Distance to the site's neighbours, change in volume per atom and density of states near the Fermi level for point defects in crystals that contain vanadium

Calculated distance to the site's neighbours, change in volume per atom and density of states near the Fermi level for 17 point defects in crystals that contain vanadium are given in the table. The calculations used r2SCAN as implemented in VASP 6.6.1.

```
crystal,crystal structure,defect,mean distance to neighbours (Å),change in volume (%),DOS within 0.4 eV of the Fermi level (states/eV per atom)
TaV2,cubic Laves,"Sc-doped, cell of 24 atoms",3.04,1.3,1.5
ZrV2,cubic Laves,"Ti-doped, cell of 24 atoms",3.00,-1.1,1.9
HfV2,cubic Laves,"Mn-doped, cell of 24 atoms",2.96,-2.8,1.8
V2AlC,P6_3/mmc,"Pb-doped, cell of 32 atoms",2.85,2.2,0.6
VAl3,I4/mmm,11.1% Ta,2.77,1.0,0.2
TiVSi2,Pmmm,25% W,2.74,1.7,0.6
V3Ir,Pm-3n,12.5% Pt,2.68,0.2,0.8
ZrTiVN3,P-3m1,16.7% S,2.65,8.6,0.6
TiVSi4,P2_1/m,"Cr-doped, cell of 24 atoms",2.57,-1.0,0.4
NbV2WSi8,Pmmm,"Mn-doped, cell of 24 atoms",2.55,-1.3,0.3
Hf2VC3,P2/m,12.5% Sc,2.34,-0.1,0.3
Nb3V2CN4,Amm2,12.5% B,2.24,1.8,0.5
VO2,P4_2/mnm,"Bi-doped, cell of 24 atoms",2.23,7.1,0.4
VWC2,Pmm2,12.5% B,2.20,1.3,0.7
TaVC2,P4/mmm,"W-doped, cell of 32 atoms",2.15,-0.6,0.5
VC,rock salt,"Mo-doped, cell of 32 atoms",2.12,1.2,0.5
Ti2VN3,I4/mmm,"Co-doped, cell of 30 atoms",2.09,-0.1,0.5
```

Within this table, knowing the change in volume per atom of a crystal tells one little about its distance to the site's neighbours. Averaged over the 3 crystals that contain nitrogen, the change in volume per atom is 3.4 %. For the rest of the table the mean is 0.7 %.